Crystals that contain tin: mean nearest-neighbour distance, Poisson's ratio and Young's modulus

Each row of the table is one of 13 crystals that contain tin. The columns give the mean nearest-neighbour distance, Poisson's ratio and Young's modulus. These are results of PBEsol calculations in the unnamed plane-wave code.

```
crystal                mean nearest-neighbour distance (Å)  Poisson's ratio  Young's modulus (GPa)
AuSnSb (P2_13)                                       2.750            0.369                     65
CdSnSe2 (R3m)                                        2.685            0.353                     36
Sc2Au2GeSn (P-4m2)                                   2.722            0.303                    124
Th2Sn (I4/mcm)                                       3.210            0.297                     97
ThNiSn (half-Heusler)                                2.814            0.294                    135
ZnGa2SnN4 (I-42m)                                    1.981            0.286                    215
Mg2SnTe3 (Immm)                                      2.976            0.266                     68
Sn4TeSeS6 (R3m)                                      2.616            0.251                     58
Ge3Sn (P-4m2)                                        2.526            0.244                     90
Si9GeSn2 (Cm)                                        2.392            0.234                    125
SiSn (P2_1)                                          2.549            0.209                     65
WSnS4 (Imma)                                         2.425            0.202                     60
Si2SnO6 (C2)                                         1.660            0.195                     53
```

The largest mean nearest-neighbour distance in the table belongs to Th2Sn, at 3.210 Å. The smallest belongs to Si2SnO6, at 1.660 Å. The mean nearest-neighbour distance and the Poisson's ratio tend to rise together. There may be exceptions. The tendency does not hold for Mg2SnTe3 and CdSnSe2. The mean nearest-neighbour distance of Mg2SnTe3 is 2.976 Å, that of CdSnSe2 is 2.685 Å. The Poisson's ratio of Mg2SnTe3 is 0.266, that of CdSnSe2 is 0.353, so it is lower for Mg2SnTe3.